In this experiment 9 crystals of space group Fd-3m were calculated with PET-MAD-S 1.6 in UPET, and their volume per atom and density are set out below. Mean atomic masses were obtained from the formulae rather than computed.

| crystal | volume per atom (Å³) | density (g/cm³) | mean atomic mass (u) |
|---|---|---|---|
| Si3N4 | 8.2 | 4.0 | 20.0 |
| WN2 | 25.8 | 4.5 | 70.6 |
| Co3S4 | 14.1 | 5.1 | 43.6 |
| CsGaO2 | 18.6 | 5.3 | 58.7 |
| Ge3N4 | 9.9 | 6.6 | 39.1 |
| CsW2O6 | 15.3 | 7.2 | 66.3 |
| Sn3N4 | 13.2 | 7.4 | 58.9 |
| Nb | 18.6 | 8.3 | 92.9 |
| Cu | 12.1 | 8.7 | 63.5 |

The volume per atom and the mean atomic mass broadly go together: crystals whose volume per atom is larger mostly have a higher mean atomic mass. A departure from this is found for Co3S4 and Cu. Although the volume per atom of Co3S4 is larger (14.1 Å³ versus 12.1 Å³), its mean atomic mass is lower (43.6 u versus 63.5 u).

The volume per atom ranges from 8.2 Å³ for Si3N4 to 25.8 Å³ for WN2. Replacing one element by the next member down its group raises the volume per atom each time (Si3N4 8.2 Å³, Ge3N4 9.9 Å³, Sn3N4 13.2 Å³).